## Band gaps of crystals that contain oxygen

In this section I turn to 10 crystals that contain oxygen. Their band gaps, as listed below, come from calculations with AM05 that I carried out in SIESTA. The column of mean atomic masses stands apart from the others: its values follow from the composition alone.

```
crystal    structure  band gap (eV)  mean atomic mass (u)
Ba2NbFeO6     P4/mmm           0.00                 51.94
MgCdO2        P4/mmm           0.33                 42.18
SnO2            Pbcn           0.74                 50.24
Hg4TeO7        F-43m           0.00                 86.83
TiSnPb2O6     P4/mmm           1.85                 67.70
Sr2RuSnO6     P4/mmm           0.00                 49.10
Re2MoO9        P-3m1           0.00                 51.03
Al2W2SO7        Imm2           0.00                 47.14
RbLaO2          R-3m           3.48                 64.09
Li2CO3      P6_3/mcm           3.56                 12.31
```

The band gap gives little indication of the mean atomic mass here. The two do not appear to be related in any clear way.

As is common with AM05, the calculated band gaps are usually smaller than those found in measurements.